Each row of the table is one of 9 point defects in crystals that contain silicon, and the columns give the defect formation energy and maximum shift of a host atom. These numbers were not measured but calculated, with PET-OMAD-S in UPET.

```
crystal   crystal structure                                                             defect  defect formation energy (eV)  max. shift of a host atom (Å)
Pt2SiGe              Pmc2_1  Si-on-Pt antisite (next to 2 Ge, 4 Pt and 4 Si), cell of 32 atoms                           2.3                           0.23
Si7Ge                  Amm2                                   H interstitial, cell of 33 atoms                           1.2                           0.45
Si5Ge                  C2/m                                       Ge vacancy, cell of 23 atoms                           3.0                           0.79
NbReSi4                C2/m                                Re-on-Nb antisite, cell of 36 atoms                           0.9                           0.03
SiC                  P6_3mc                   C-on-Si antisite (site 2 of 2), cell of 32 atoms                           3.2                           0.22
Ti3TaSi4               Pmmm                         Si vacancy (site 1 of 2), cell of 31 atoms                           2.1                           0.07
SiGe7                  Amm2                                Ge-on-Si antisite, cell of 32 atoms                           0.0                           0.04
SiGe4Sn                P3m1                                Ge-on-Si antisite, cell of 24 atoms                          −0.1                           0.05
TaW3Si8              I4/mmm          Si vacancy (next to 5 Si, 2 Ta and 3 W), cell of 23 atoms                           2.5                           0.09
```

Comparing any two crystals in the table, the one with the larger maximum shift of a host atom will usually have the higher defect formation energy too. This is a general pattern rather than a rule without exceptions. We can see an exception when we compare the H interstitial in Si7Ge with the Si vacancy in TaW3Si8. The H interstitial in Si7Ge has the larger maximum shift of a host atom (0.45 Å against 0.09 Å), and yet its defect formation energy of 1.2 eV is lower than the 2.5 eV of the Si vacancy in TaW3Si8. Likewise, the Ge-on-Si antisite in SiGe4Sn and the Re-on-Nb antisite in NbReSi4 do not fit the tendency. The maximum shift of a host atom of the Ge-on-Si antisite in SiGe4Sn (0.05 Å) is larger than that of the Re-on-Nb antisite in NbReSi4 (0.03 Å), while the defect formation energy of the Ge-on-Si antisite in SiGe4Sn (−0.1 eV) is lower than the defect formation energy of the Re-on-Nb antisite in NbReSi4 (0.9 eV). The crystal with the highest defect formation energy is the C-on-Si antisite in SiC (3.2 eV), and the one with the lowest defect formation energy is the Ge-on-Si antisite in SiGe4Sn (−0.1 eV).